**Crystals of space group I-4m2 that contain tin compared by lattice parameter a and elastic constant C12**

The table below lists the lattice parameter a and elastic constant C12 of 6 crystals of space group I-4m2 that contain tin, calculated with GFN1-xTB in tblite 0.8.0.

| crystal | a (Å) | C12 (GPa) |
|---|---|---|
| Si2GeSn3 | 4.33 | 50.7 |
| Si2Sn | 4.13 | 41.4 |
| Si2Ge3Sn | 4.12 | 40.6 |
| Si4GeSn | 4.09 | 44.5 |
| Si9Sn | 4.00 | 38.9 |
| Si4SnC5 | 3.19 | 57.4 |

Elastic constant C12 and lattice parameter a do not appear to be related in any clear way here.